Below you'll find band gaps for 8 crystals of space group C2/m. These are calculated values. I used FLEUR with PBEsol. The structures were relaxed with PBE+D3(BJ) before these calculations. The mean atomic mass follows from the formula alone. The calculations don't give it.

\begin{tabular}{lrr}
\hline
crystal & band gap (eV) & mean atomic mass (u) \\
\hline
HfSnS4 & 0.0 & 71 \\
HfTiSe4 & 0.0 & 90 \\
BiSbS3 & 0.4 & 85 \\
InAuCl4 & 0.8 & 76 \\
InSbS3 & 0.9 & 67 \\
AlAuCl4 & 1.4 & 61 \\
CaMgCl4 & 4.9 & 34 \\
AlCl3 & 5.0 & 33 \\
\hline
\end{tabular}

There is a rough inverse trend. A larger band gap mostly comes with a lower mean atomic mass. The trend breaks for BiSbS3 and HfSnS4. Their band gaps are 0.4 eV and 0.0 eV, their mean atomic masses 85 u and 71 u. So BiSbS3 has the larger band gap but a higher mean atomic mass. The mean band gap is 3.0 eV for the 4 crystals that contain chlorine. For all others it is 0.3 eV.